**Calculated mean nearest-neighbour distance and minimum direct gap for films with (100) faces**

For 9 films with (100) faces, the mean nearest-neighbour distance and minimum direct gap were calculated with PBEsol in VASP 6.6.1. The results are listed in the table below.

```
crystal       crystal structure    film  mean nearest-neighbour distance (Å)  minimum direct gap (eV)
TiSnO4(100)               I-4m2   3.8 Å                               1.9007                     3.32
Zn5Se4S(100)              I-4m2   4.0 Å                               2.3308                     2.42
MgSiN2(100)              Pna2_1  13.2 Å                               1.7913                     2.36
ZnO(100)               P4_2/mnm   5.5 Å                               1.8667                     1.37
GaAlAs2(100)             Pmn2_1   8.0 Å                               2.4364                     1.04
GaAlSb2(100)              P-4m2  19.6 Å                               2.6500                     0.68
LiLaSb2(100)             P4/nmm   6.5 Å                               2.8835                     0.46
Ga5As4P(100)               Imm2   6.0 Å                               2.4048                     0.44
Ca4Bi2O(100)             I4/mmm   9.4 Å                               2.6722                     0.24
```

Crystals with a larger minimum direct gap tend to have a smaller mean nearest-neighbour distance. TiSnO4(100) and MgSiN2(100) run against this tendency. Although the minimum direct gap of TiSnO4(100) is larger, 3.32 eV as against 2.36 eV, its mean nearest-neighbour distance (1.9007 Å) is larger than that of MgSiN2(100) (1.7913 Å). The tendency is also broken by Zn5Se4S(100) and ZnO(100). Although the minimum direct gap of Zn5Se4S(100) is larger, at 2.42 eV against 1.37 eV, its mean nearest-neighbour distance of 2.3308 Å is larger than the 1.8667 Å of ZnO(100).